### Calculated maximum zone-centre phonon frequency without LO shift, formation energy and bulk modulus of crystals that contain titanium

This table holds the maximum zone-centre phonon frequency without LO shift, formation energy and bulk modulus for 6 crystals that contain titanium. None of it is measured: the numbers were computed with MACE-MPA-0, using MACE.

| crystal | structure | max. phonon at Γ, no LO shift (cm⁻¹) | formation energy (eV/atom) | bulk modulus (GPa) |
|---|---|---|---|---|
| TiTaNbC3 | Imm2 | 660 | -0.74 | 322.3 |
| HfTiGe2 | Pmma | 225 | -0.44 | 128.7 |
| TiNb2Re | P2/m | 249 | -0.16 | 212.7 |
| TiGe | P6_3/mmc | 282 | -0.13 | 91.7 |
| TiTaRu4 | F-43m | 331 | -0.11 | 252.2 |
| ZrTiCu2 | P4/mmm | 201 | -0.09 | 105.9 |

Crystals with a higher bulk modulus tend to have a higher maximum zone-centre phonon frequency without LO shift as well, though this is a tendency and not a strict rule. Take HfTiGe2 (bulk modulus 128.7 GPa, maximum zone-centre phonon frequency without LO shift 225 cm⁻¹) and TiGe (bulk modulus 91.7 GPa, maximum zone-centre phonon frequency without LO shift 282 cm⁻¹). The first has the higher bulk modulus, but its maximum zone-centre phonon frequency without LO shift is lower, which goes against the trend. The bulk modulus ranges from 91.7 GPa for TiGe up to 322.3 GPa for TiTaNbC3.